## Calculated lattice parameter c, mean nearest-neighbour distance and density for crystals of space group I-42m that contain oxygen

The table gives lattice parameter c, mean nearest-neighbour distance and density of 10 crystals of space group I-42m that contain oxygen. These are calculated values, obtained with SevenNet-0+D3(BJ) in SevenNet 0.13.0.

```
crystal,c (Å),mean nearest-neighbour distance (Å),density (g/cm³)
BaCaHf2O6,8.3336,2.1913,7.63
LuYAl2O6,7.4111,1.9582,6.90
Zr3HfO8,10.4525,2.0771,7.06
LaLuAl2O6,7.5447,1.9900,7.44
LaYAl2O6,7.5732,2.0006,5.96
ZrHf2SnO8,10.5640,2.0441,8.43
YScAl2O6,7.3510,1.9468,4.81
LaScAl2O6,7.4900,1.9785,5.45
LaAl2BiO6,7.6121,2.0196,7.66
Zr2HfTiO8,10.3926,1.9942,6.72
```

ZrHf2SnO8 has the largest lattice parameter c in the table, at 10.5640 Å. YScAl2O6 has the smallest, at 7.3510 Å. Sorting by mean nearest-neighbour distance roughly sorts by lattice parameter c too. A larger mean nearest-neighbour distance mostly means a larger lattice parameter c. BaCaHf2O6 and ZrHf2SnO8 go against this. BaCaHf2O6 has the larger mean nearest-neighbour distance (2.1913 Å against 2.0441 Å), yet its lattice parameter c is smaller: 8.3336 Å against 10.5640 Å.